The following entries cover 7 films with (100) faces. Their mean nearest-neighbour distance and electron affinity are calculated values, obtained with PBEsol in VASP.

```
crystal	crystal structure	film	mean nearest-neighbour distance (Å)	electron affinity (eV)
HfO2(100)	P4_2/nmc	12.4 Å	2.038	1.8
NaAlSi(100)	P4/nmm	4.1 Å	2.593	2.8
GaInP2(100)	Pmn2_1	4.0 Å	2.338	3.8
AlGaInN3(100)	P2_1	9.8 Å	1.921	4.2
HfTiO4(100)	C2	4.8 Å	1.861	4.2
InCu3O2(100)	P2	4.5 Å	1.880	4.8
TiO2(100)	I4_1/amd	3.8 Å	1.833	4.8
```

No crystal in the table exceeds the mean nearest-neighbour distance of NaAlSi(100), which is 2.593 Å, and none falls below that of TiO2(100), which is 1.833 Å. Crystals with a larger mean nearest-neighbour distance tend to have a smaller electron affinity, although the relation is not strict. Compared with HfO2(100), NaAlSi(100) has the larger mean nearest-neighbour distance (2.593 Å against 2.038 Å) and yet the larger electron affinity (2.8 eV against 1.8 eV).